Tin-doped crystals and their calculated substitution energy and distance to the site's neighbours

For 11 tin-doped crystals, the substitution energy and distance to the site's neighbours were obtained from PET-OMat-S calculations carried out in UPET 0.3.1, and the results are compiled below.

```json
[
  {"crystal": "ZnCdO2", "crystal structure": "P3m1", "defect": "Sn-doped, cell of 32 atoms", "substitution energy (eV)": -0.58, "mean distance to neighbours (Å)": 2.059},
  {"crystal": "Ti4AlSbC2", "crystal structure": "P-6m2", "defect": "Sn-doped, cell of 32 atoms", "substitution energy (eV)": -0.46, "mean distance to neighbours (Å)": 3.057},
  {"crystal": "InSb", "crystal structure": "Cmcm", "defect": "Sn-doped, cell of 24 atoms", "substitution energy (eV)": 0.13, "mean distance to neighbours (Å)": 3.140},
  {"crystal": "ScInN2", "crystal structure": "P-3m1", "defect": "Sn-doped, cell of 36 atoms", "substitution energy (eV)": 0.14, "mean distance to neighbours (Å)": 2.253},
  {"crystal": "In2BiSb", "crystal structure": "–", "defect": "Sn-doped, sheet, cell of 24 atoms", "substitution energy (eV)": 0.18, "mean distance to neighbours (Å)": 3.173},
  {"crystal": "In2SbAs", "crystal structure": "P-4m2", "defect": "Sn-doped, cell of 32 atoms", "substitution energy (eV)": 0.85, "mean distance to neighbours (Å)": 2.830},
  {"crystal": "GaInCdSe4", "crystal structure": "I-4", "defect": "Sn-doped, cell of 35 atoms", "substitution energy (eV)": 0.90, "mean distance to neighbours (Å)": 2.605},
  {"crystal": "ZnGeN2", "crystal structure": "Pna2_1", "defect": "Sn-doped, cell of 32 atoms", "substitution energy (eV)": 1.16, "mean distance to neighbours (Å)": 2.058},
  {"crystal": "Ti2Br3Cl3", "crystal structure": "–", "defect": "Sn-doped, sheet, cell of 32 atoms", "substitution energy (eV)": 1.75, "mean distance to neighbours (Å)": 2.853},
  {"crystal": "Al7As5P2", "crystal structure": "R3m", "defect": "Sn-doped, cell of 42 atoms", "substitution energy (eV)": 2.38, "mean distance to neighbours (Å)": 2.624},
  {"crystal": "ScAlN2", "crystal structure": "P-3m1", "defect": "Sn-doped, cell of 48 atoms", "substitution energy (eV)": 5.31, "mean distance to neighbours (Å)": 2.210}
]
```

No clear relation between distance to the site's neighbours and substitution energy is apparent in this set. When the crystals are divided according to whether they contain aluminium, mean substitution energies of 2.41 eV (for the 3 that do) and 0.57 eV (for the others) are obtained.